Crystals of space group R32: calculated transverse speed of sound and elastic constant C12

The table lists transverse speed of sound and elastic constant C12 for 7 crystals of space group R32. All values were calculated with PBE in VASP 6.6.1.

\begin{tabular}{lrr}
\hline
crystal & transverse speed of sound (km/s) & C12 (GPa) \\
\hline
AlInO3 & 3.82 & 157.40 \\
V3S2 & 2.75 & 119.02 \\
GeO2 & 2.11 & 22.29 \\
ScInO3 & 3.51 & 139.29 \\
ScGaO3 & 3.98 & 146.84 \\
ScAlO3 & 5.10 & 150.96 \\
BaSc2B2O7 & 2.46 & 48.64 \\
\hline
\end{tabular}

ScAlO3 has the highest transverse speed of sound in the table, at 5.10 km/s. GeO2 has the lowest, at 2.11 km/s. On the whole, the elastic constant C12 follows the transverse speed of sound upward. One exception involves ScGaO3 and AlInO3. Of the two, ScGaO3 has the higher transverse speed of sound, 3.98 km/s to 3.82 km/s. Its elastic constant C12, at 146.84 GPa, is lower than the 157.40 GPa of AlInO3. The 4 crystals that contain scandium have a mean transverse speed of sound of 3.76 km/s. The others average 2.89 km/s. Each step down the group in ScAlO3 5.10 km/s, ScGaO3 3.98 km/s, ScInO3 3.51 km/s brings a drop in the transverse speed of sound.